Below are mean nearest-neighbour distance, effective hole mass, formation energy and minimum direct gap of 19 crystals that contain sodium. The values come from PBE calculations run in VASP.

| crystal | mean nearest-neighbour distance (Å) | hole mass (mₑ) | formation energy (eV/atom) | minimum direct gap (eV) |
|---|---|---|---|---|
| Na2SeO (P-6m2) | 2.3919 | 0.656 | −0.812 | 0.348 |
| Na3Sb (Fm-3m) | 3.2598 | 0.130 | −0.416 | 0.401 |
| NaCuTe (P4/nmm) | 2.8782 | 0.242 | −0.479 | 0.608 |
| NaS2N (Imm2) | 1.8452 | 2.612 | 0.031 | 0.837 |
| Na6PbO5 (I4mm) | 2.2697 | 3.252 | −1.292 | 1.076 |
| NaLiNb2S6 (R3) | 2.3788 | 1.249 | −0.902 | 1.081 |
| NaAgO (I4/mmm) | 2.1763 | 3.567 | −0.837 | 1.394 |
| K2Na2GeSe4 (Fddd) | 2.7124 | 0.988 | −0.947 | 1.461 |
| NaLi4Tl3S4 (P-43m) | 2.8439 | 0.764 | −0.669 | 1.467 |
| Na2NbSbO6 (P4/mmm) | 2.1426 | 1.570 | −2.015 | 1.615 |
| NaNbBi2O6 (P4mm) | 2.1671 | 1.122 | −1.745 | 1.832 |
| NaYTeSe (R3m) | 2.9958 | 0.389 | −1.517 | 2.222 |
| NaLiNb2O6 (R32) | 2.0349 | 2.460 | −2.543 | 2.358 |
| Na3CaYSe4 (P-43m) | 2.8257 | 1.201 | −1.276 | 2.684 |
| Na2HCl (P4/mbm) | 2.5041 | 1.103 | −0.858 | 3.345 |
| NaLaZrHfO6 (I-4) | 2.1793 | 1.270 | −3.234 | 3.892 |
| Na4LiH5 (I4/mmm) | 2.2437 | 0.807 | −0.208 | 3.893 |
| Na4Br3Cl (Pm-3m) | 2.9730 | 1.107 | −1.687 | 4.258 |
| NaCl (rock salt) | 2.8467 | 1.362 | −1.833 | 5.001 |

Effective hole mass is largest for NaAgO, at 3.567 mₑ, and smallest for Na3Sb, at 0.130 mₑ. Crystals with a larger effective hole mass mostly have a smaller mean nearest-neighbour distance. NaCl and Na4LiH5 break the pattern. Effective hole mass: 1.362 mₑ for NaCl, 0.807 mₑ for Na4LiH5. Mean nearest-neighbour distance: 2.8467 Å for NaCl, 2.2437 Å for Na4LiH5, so the mean nearest-neighbour distance of NaCl is larger. Mean effective hole mass: 1.985 mₑ for the 7 crystals that contain oxygen, 0.996 mₑ for the rest. The effective hole mass of NaNbBi2O6 and Na4Br3Cl is almost equal, 1.122 mₑ and 1.107 mₑ. Their mean nearest-neighbour distance differs clearly: 2.1671 Å against 2.9730 Å.